Below are 12 crystals of three elements. The columns give their elastic constant C13 and volume per atom. These values come from Stillinger-Weber calculations in LAMMPS.

| crystal | C13 (GPa) | volume per atom (Å³) |
|---|---|---|
| Cd2HgTe3 (I-4m2) | 33.27 | 33.89 |
| HgCdSe2 (P-4m2) | 39.72 | 27.91 |
| Cd3TeS2 (I-4m2) | 38.29 | 27.61 |
| Cd4TeS3 (P3m1) | 31.63 | 26.87 |
| Zn6Te5S (P-4m2) | 48.53 | 26.84 |
| Hg3SeS2 (P3m1) | 44.28 | 26.07 |
| ZnHgSe2 (P-4m2) | 44.12 | 25.32 |
| Cd3Hg5S8 (P3m1) | 42.39 | 25.02 |
| Zn3TeSe2 (I-4m2) | 54.66 | 24.73 |
| Zn4TeSe3 (R3m) | 45.59 | 24.30 |
| Zn5HgSe6 (P3m1) | 40.69 | 23.60 |
| Zn3Hg2S5 (R3m) | 63.23 | 21.82 |

The elastic constant C13 mostly falls as the volume per atom grows. A few crystals may break this pattern. An exception: Zn6Te5S has a volume per atom of 26.84 Å³, above the 23.60 Å³ of Zn5HgSe6. Its elastic constant C13, 48.53 GPa, is higher than the 40.69 GPa of Zn5HgSe6. Consider the 5 crystals that contain cadmium. On average their volume per atom is 28.26 Å³. The other crystals average 24.67 Å³.